# Computed effective electron mass and minimum direct gap, crystals that contain barium

The table lists effective electron mass and minimum direct gap for 15 crystals that contain barium, calculated with r2SCAN in Quantum ESPRESSO. Geometries come from an earlier relaxation with PBEsol.

| crystal | structure | electron mass (mₑ) | minimum direct gap (eV) |
|---|---|---|---|
| BaMg2P2 | P-3m1 | 0.400 | 2.1 |
| Ba2ZnN2 | I4/mmm | 0.769 | 0.7 |
| BaS | rock salt | 0.430 | 2.6 |
| BaIF | P4/nmm | 0.468 | 4.5 |
| BaBrF | P4/nmm | 0.499 | 5.3 |
| Ba2NiPtO6 | P3m1 | 2.156 | 1.2 |
| BaPS3 | P2_1/c | 1.152 | 3.5 |
| BaSrTi2O6 | P4mm | 0.634 | 2.8 |
| Ba2CaTi3O9 | Cmm2 | 0.670 | 2.7 |
| Ba2RuH6 | Fm-3m | 1.105 | 2.4 |
| BaO2 | I4/mmm | 0.553 | 2.7 |
| BaZrO3 | I4/mcm | 0.521 | 3.9 |
| BaB2S4 | Cc | 1.166 | 3.1 |
| BaNaP | P-62m | 0.389 | 1.2 |
| BaSrZr2O6 | Amm2 | 0.543 | 4.2 |

Ba2NiPtO6 has the largest effective electron mass (2.156 mₑ), BaNaP the smallest (0.389 mₑ). This table shows no consistent relation between the minimum direct gap and the effective electron mass.